# Computed Debye temperature and elastic constant C13 of selected crystals that contain germanium

This table contains calculated values of Debye temperature and elastic constant C13 for 14 crystals that contain germanium. All calculations were done in SevenNet using SevenNet-0.

```
crystal      structure  elastic Debye temperature (K)  C13 (GPa)
MgZnSiGeO6          R3                         597.89      77.26
Mg4SiGeO8         P3m1                         593.24      61.15
LiGe2BiO6       P4/mmm                         539.37     124.32
ZrHfGe2O8          I-4                         510.06     134.18
Hf2GeO6          P-3m1                         471.18     169.70
SiGeSn2O8          I-4                         407.27     124.92
Zr3Co3Si2Ge      P-62m                         374.19     132.84
Ni6Si2Ge         P-62m                         351.84     164.59
Mn3ZnGe2        P6/mmm                         295.08      65.38
TiNi8Si6Ge          R3                         282.77     145.70
CoWGe            P-62m                         268.01     220.57
Ge3Te2Se        I4/mmm                         255.51       4.28
Ir3Ge           I4/mcm                         228.74     243.50
GeSn3TeS7          R3m                         220.44      22.40
```

No clear relation between the Debye temperature and the elastic constant C13 can be seen in this table. The Debye temperature is highest for MgZnSiGeO6 (597.89 K) and lowest for GeSn3TeS7 (220.44 K). For the 6 crystals that contain oxygen, the mean Debye temperature is 519.84 K. The rest have a mean of 284.57 K.